**Computed values for films with (11-20) faces: surface energy, band gap and work function**

Calculations with PBEsol, performed in VASP, provide the surface energy, band gap and work function of 18 films with (11-20) faces, which are shown in the table.

```
crystal	crystal structure	film	surface energy (J/m²)	band gap (eV)	work function (eV)
InAlN2(11-20)	R-3m	4.6 Å	2.21	0.0	4.5
VSnH(11-20)	P-6m2	8.1 Å	1.38	0.0	4.2
BaHfO2(11-20)	R3m	7.3 Å	0.15	0.0	2.3
ZnCo(11-20)	WC type	7.7 Å	1.75	0.0	4.4
Y(11-20)	hcp	10.8 Å	1.11	0.0	3.0
TaNb3C4(11-20)	R-3m	7.9 Å	3.50	0.0	3.9
Nb2CN(11-20)	R-3m	7.8 Å	2.95	0.0	3.8
Al2BiAs(11-20)	R3m	6.4 Å	0.55	0.0	4.8
CaIn2P2(11-20)	P6_3/mmc	6.0 Å	0.93	0.0	4.2
NiS(11-20)	NiAs type	5.1 Å	0.66	0.0	5.2
Al2CS(11-20)	R3m	8.5 Å	1.16	0.0	4.0
Ca2Y2As2C(11-20)	P-6m2	10.4 Å	0.84	0.0	3.2
GePb3C2(11-20)	P3m1	5.9 Å	-0.13	0.0	3.6
SiC(11-20)	NiAs type	7.1 Å	3.09	0.0	5.4
Al3Cu4(11-20)	R-3m	6.7 Å	1.34	0.0	4.3
TaInSe2(11-20)	P-6m2	10.2 Å	0.91	0.0	4.2
MgZrSb2(11-20)	R-3m	6.0 Å	1.01	0.0	4.5
TaPbSe2(11-20)	P-6m2	5.1 Å	0.96	0.0	4.5
```

Knowing the work function of a crystal in this table does not allow a reliable guess at its surface energy. The surface energy ranges from -0.13 J/m² for GePb3C2(11-20) to 3.50 J/m² for TaNb3C4(11-20).